### Crystals of space group Pna2_1 compared by minimum direct gap and lattice parameter a

Collected below are 7 crystals of space group Pna2_1 and their minimum direct gap and lattice parameter a, each value the result of an LDA calculation in SIESTA.

```
crystal  minimum direct gap (eV)   a (Å)
ZnSnN2                     0.387  5.8078
MgSiSb2                    1.050  7.4289
MgSiAs2                    1.699  6.8015
MgSiP2                     1.766  6.5220
InAlN2                     1.875  5.6792
CdTiO3                     2.259  5.3642
LiGaO2                     3.349  5.3566
```

- As a rule, the lattice parameter a falls as the minimum direct gap rises in this table.
- The tendency has exceptions, among them MgSiAs2 and ZnSnN2. Although the minimum direct gap of MgSiAs2 is larger, at 1.699 eV against 0.387 eV, its lattice parameter a is larger: 6.8015 Å against 5.8078 Å.
- On average, the lattice parameter a comes to 6.9175 Å for the 3 crystals that contain silicon, and to 5.5519 Å for the rest.
- Looking at lattice parameter a alone, MgSiSb2 leads with 7.4289 Å, and LiGaO2 trails with 5.3566 Å.
- The lattice parameter a climbs steadily along MgSiP2 6.5220 Å, MgSiAs2 6.8015 Å, MgSiSb2 7.4289 Å, where one element is swapped for the next one down its group.